Crystals that contain selenium: formation energies

Using SIESTA with PBE, the formation energies were calculated for 18 crystals that contain selenium. The table below shows what came out. The mean atomic mass in the table comes from the formula of each crystal, not from the calculations.

```
crystal     structure  mean atomic mass (u)  formation energy (eV/atom)
Na2SeO         P4/mmm                    35                       −0.86
Sc4Se3O3          R32                    46                       −2.43
HfSe2O6        P2_1/c                    48                       −1.44
LiAsSe2            Cc                    60                       −0.59
ZnAl2Se4         Ama2                    62                       −0.83
TiSe        CsCl type                    63                       −0.90
Sn6SeS5          C2/m                    79                       −0.54
Cd5Se2S3         R-3m                    82                       −0.55
In2Se2S         P-6m2                    84                       −0.35
Cd2SeS          P-4m2                    84                       −0.65
Cs2Cd3SeN2     P6/mmm                    89                        0.03
BaCd3Se4        Pm-3m                    99                       −0.79
MgHg3SeS3          Pm                   100                       −0.59
TaSbSe4          Cmmm                   103                       −0.30
Cd2SnTeSe2       P3m1                   105                       −0.43
ZnHgSe2          P3m1                   106                       −0.45
Cd3PbSe4        Pm-3m                   108                       −0.51
Hg5PbSe6         P3m1                   140                       −0.34
```

The crystal with the highest formation energy is Cs2Cd3SeN2 (0.03 eV/atom), and the one with the lowest formation energy is Sc4Se3O3 (−2.43 eV/atom). There is a tendency in the table: where the formation energy is higher, the mean atomic mass is usually higher as well. It is a tendency, not a strict law, so some crystals may not follow it. One exception is given by Cs2Cd3SeN2 and Cd3PbSe4, with values of formation energy of 0.03 eV/atom and −0.51 eV/atom and values of mean atomic mass of 89 u and 108 u. Here the crystal with the higher formation energy, Cs2Cd3SeN2, has the lower mean atomic mass.